**Computed lattice parameter a, effective electron mass and static permittivity of selected crystals of space group I-4**

For 8 crystals of space group I-4, lattice parameter a, effective electron mass and static permittivity were computed at the r2SCAN+D3(BJ) level using the unnamed plane-wave code and are summarized in the table. It is not established by these calculations that all listed crystals can be synthesised, and some of them exist only as models.

| crystal | a (Å) | electron mass (mₑ) | static relative permittivity |
|---|---|---|---|
| Mg2SiGeN4 | 4.624 | 0.62 | 8.5 |
| Cd2SiGeN4 | 4.847 | 0.23 | 11.0 |
| YScV2O8 | 4.928 | 2.16 | 20.1 |
| Ca2SiGeN4 | 5.320 | 0.37 | 14.1 |
| ScAlCuAgS4 | 5.579 | 1.60 | 9.1 |
| LiGa2AgSe4 | 5.910 | 0.18 | 8.9 |
| CaMgAlAgS4 | 5.916 | 0.28 | 7.0 |
| HfGe5N8 | 6.941 | 0.24 | 15.2 |

The highest static permittivity is found for YScV2O8, the lowest static permittivity for CaMgAlAgS4. The data give no consistent trend linking effective electron mass to static permittivity. The static permittivity averages 8.3 over the 3 entries that contain silver and 13.8 over all other entries.